We computed work function and density of states near the Fermi level with revPBE in GPAW 26.7.0 for 9 films that contain silicon, and the table gives the results. The structures used here had already been relaxed with PBE.

| crystal | crystal structure | film | work function (eV) | DOS within 0.2 eV of the Fermi level (states/eV per atom) |
|---|---|---|---|---|
| TiSi(010) | Cmmm | 6.3 Å | 3.427 | 0.7 |
| VSi(010) | Amm2 | 9.0 Å | 3.957 | 0.6 |
| TaAlSiC(11-20) | R3m | 7.6 Å | 3.980 | 0.2 |
| HfTiSi2(010) | P2_1/m | 3.7 Å | 4.052 | 0.7 |
| AlNi4Si3(100) | – | 10 Å, Al at the surface | 4.054 | 0.5 |
| TiVSi4(110) | F222 | 6.1 Å | 4.085 | 0.9 |
| TiNiSi2(100) | Pmn2_1 | 5.7 Å | 4.314 | 0.7 |
| HfIrSi2(100) | Pmn2_1 | 8.1 Å | 4.391 | 0.4 |
| WSiGe(100) | I4mm | 4.9 Å | 4.660 | 0.5 |

Knowing the density of states near the Fermi level of a crystal here tells you little about its work function. For the work function, the extremes are WSiGe(100) (4.660 eV) and TiSi(010) (3.427 eV).